Calculated band gap, effective hole mass and mean nearest-neighbour distance for 10 single layers (PBE, CP2K).

```
crystal     band gap (eV)  hole mass (mₑ)  mean nearest-neighbour distance (Å)
InBi2SbTe6           0.38           0.564                               3.0565
TiPt2Se4S2           0.60           0.341                               2.4548
InBi2SbSe6           0.74           0.734                               2.8407
InBCO                0.81           0.383                               1.9029
InBi2SbS6            1.04           0.924                               2.7040
TaVMoO8              1.36           5.206                               1.7651
LuBiI6               2.89           1.822                               3.0214
LaBiI6               2.97           2.499                               3.1422
Al4N3Cl3             3.01           2.174                               1.9218
YCl3                 5.03           3.253                               2.6508
```

TaVMoO8 has the largest effective hole mass, at 5.206 mₑ. TiPt2Se4S2 has the smallest, at 0.341 mₑ. Where the effective hole mass is larger, the band gap tends to be larger as well. Compare TaVMoO8 with Al4N3Cl3: TaVMoO8 has the larger effective hole mass (5.206 mₑ against 2.174 mₑ) but the smaller band gap (1.36 eV against 3.01 eV).